# Notes on net spin moment per atom and Fermi velocity of crystals that contain tellurium

The table below lists the net spin moment per atom and Fermi velocity of 6 crystals that contain tellurium, which I calculated with LDA (VWN) in FLEUR MaX-R8.1. The geometries come from an earlier relaxation with PBE. The mean atomic mass in the table is not a calculated result. It follows from the formula.

\begin{tabular}{lrrr}
\hline
crystal & net moment per atom (μB) & mean atomic mass (u) & mean Fermi velocity (×10⁵ m/s) \\
\hline
MnTe (rock salt) & 2.197 & 91.3 & 4.82 \\
CrTe (NiAs type) & 1.861 & 89.8 & 3.61 \\
Mn2TeSe (P-6m2) & 0.000 & 79.1 & 2.92 \\
EuZnTe2 (R-3m) & 1.730 & 118.1 & 1.33 \\
Fe2TeSe (P-6m2) & 0.000 & 79.6 & 1.06 \\
NdTe (rock salt) & 1.895 & 135.9 & 0.32 \\
\hline
\end{tabular}

As a rule in this table, a higher mean atomic mass goes together with a larger net spin moment per atom. One pair that does not fit is EuZnTe2 (mean atomic mass 118.1 u, net spin moment per atom 1.730 μB) and MnTe (mean atomic mass 91.3 u, net spin moment per atom 2.197 μB). The mean atomic mass of EuZnTe2 is higher, and still its net spin moment per atom is smaller.